# Computed defect formation energy and maximum shift of a host atom for a set of niobium vacancies in crystals that contain nitrogen

The defect formation energy and maximum shift of a host atom given here for 7 niobium vacancies in crystals that contain nitrogen were obtained by calculation, with MACE-MPA-0 as the method and MACE 0.3.16 as the code.

| crystal | crystal structure | defect | defect formation energy (eV) | max. shift of a host atom (Å) |
|---|---|---|---|---|
| TaNb2N3 | P-6m2 | Nb vacancy, cell of 23 atoms | 2.514 | 0.1 |
| NbMoCN | P3m1 | Nb vacancy, cell of 35 atoms | 2.284 | 0.1 |
| TaNb5C2N4 | Cm | Nb vacancy (site 3 of 5), cell of 23 atoms | 1.812 | 0.1 |
| TaNbN2 | Imm2 | Nb vacancy, cell of 35 atoms | 1.721 | 0.1 |
| Nb2N | P-31m | Nb vacancy, cell of 26 atoms | 1.236 | 0.1 |
| TiNb2MoN4 | Pmm2 | Nb vacancy (site 2 of 2), cell of 31 atoms | 1.174 | 0.1 |
| NbN | WC type | Nb vacancy, −0.8% biaxial strain in the (0001) plane, cell of 35 atoms | 0.259 | 0.1 |

In this table, maximum shift of a host atom and defect formation energy show no clear relation to each other. Of the crystals in the table, the Nb vacancy in TaNb2N3 has the highest defect formation energy, at 2.514 eV, and the Nb vacancy in NbN the lowest defect formation energy, at 0.259 eV. If the crystals that contain tantalum are taken separately, their 3 values of defect formation energy average 2.016 eV, whereas the others average 1.238 eV.

The defect energies are for neutral defects, where atoms are exchanged with the pure elements.